**Band gap, density and mean nearest-neighbour distance for crystals of space group P-4m2**

The following 7 crystals of space group P-4m2 are listed with their band gap, density and mean nearest-neighbour distance, as calculated in SIESTA with PW91. Measured band gaps are usually larger than those from PW91.

```
crystal     band gap (eV)  density (g/cm³)  mean nearest-neighbour distance (Å)
ZrTiSi2O8            4.03            1.995                               1.6821
Al2AsP               1.29            2.951                               2.4304
Si3Sn                0.27            3.464                               2.4702
KYCdN2               0.18            3.893                               2.4822
Zn2HgSn3P6           0.00            4.907                               2.4940
ZnCdTe2              0.87            5.580                               2.7202
YScPt2Bi2            0.00           10.641                               2.8669
```

The table shows a tendency toward a smaller mean nearest-neighbour distance in crystals with a larger band gap. ZnCdTe2 and KYCdN2 depart from this. The band gap of ZnCdTe2 is larger (0.87 eV against 0.18 eV), but its mean nearest-neighbour distance is larger (2.7202 Å against 2.4822 Å).